### Computed elastic constant C12 and longitudinal speed of sound of selected crystals of three elements

The table below gives the elastic constant C12 and longitudinal speed of sound of 8 crystals of three elements, which I calculated with CHGNet 0.3.0 in the chgnet package. The mean atomic mass needs no calculation. I derived it from the formula of each crystal.

| crystal | structure | C12 (GPa) | mean atomic mass (u) | longitudinal speed of sound (km/s) |
|---|---|---|---|---|
| Ba2HfO4 | I4/mmm | 55 | 73.88 | 4.79 |
| BaIrO3 | cubic perovskite | 152 | 75.51 | 4.88 |
| Na2NiF6 | Fm-3m | 29 | 24.30 | 4.08 |
| Mg3ZnO4 | Pm-3m | 94 | 25.29 | 7.28 |
| In2MoO6 | P4_2/mnm | 115 | 46.84 | 5.54 |
| ZnSiP2 | I-42d | 50 | 38.85 | 4.72 |
| GaAlP2 | P-4m2 | 55 | 39.66 | 5.56 |
| Ga4As3N | P-43m | 37 | 64.71 | 3.24 |

As a rule, a higher longitudinal speed of sound goes with a higher elastic constant C12 in this table, with some exceptions. Mg3ZnO4 goes against this. Its longitudinal speed of sound is higher than that of BaIrO3 (7.28 km/s against 4.88 km/s), yet its elastic constant C12 is lower (94 GPa against 152 GPa).